**Table of density of states near the Fermi level and maximum atomic spin moment for point defects in crystals that contain oxygen**

We ran r2SCAN calculations in the unnamed code for 13 point defects in crystals that contain oxygen and report their density of states near the Fermi level and maximum atomic spin moment in the following table. All structures were first relaxed with PBEsol and then used as they were.

```
crystal,crystal structure,defect,DOS within 0.4 eV of the Fermi level (states/eV per atom),max. spin moment of an atom (μB)
Ba2NbFeO6,P4/mmm,"Ba vacancy, cell of 29 atoms",0.07,3.451
LiTi2O4,Imm2,"Mo-doped, cell of 35 atoms",0.16,0.911
NbVO4,Imm2,"O interstitial, cell of 25 atoms",0.20,1.145
HfTi2WO8,Pmm2,"V-doped, cell of 24 atoms",0.20,1.233
Sr2RuSnO6,I4/m,"V-doped, cell of 40 atoms",0.21,1.137
ZnCoO2,P-4m2,"O interstitial, cell of 33 atoms",0.21,2.313
In2CuO4,spinel,"Li interstitial, cell of 29 atoms",0.24,0.588
TaVO4,Cmmm,6.25% Cl,0.25,1.577
SrRuO3,Imma,"Ca-doped, cell of 30 atoms",0.28,1.120
CaIrO3,Cmcm,"B interstitial, cell of 31 atoms",0.30,0.168
LiCo2O4,Imma,"Cu-doped, cell of 28 atoms",0.36,2.714
NbV3O8,C2/m,"Ta-doped, cell of 48 atoms",0.39,1.115
CoO,R-3m,"Li-doped, cell of 28 atoms",0.41,2.535
```

For these crystals, knowing the maximum atomic spin moment tells you little about the density of states near the Fermi level. The mean density of states near the Fermi level is 0.33 states/eV per atom among the 3 crystals that contain cobalt and 0.23 states/eV per atom among all others.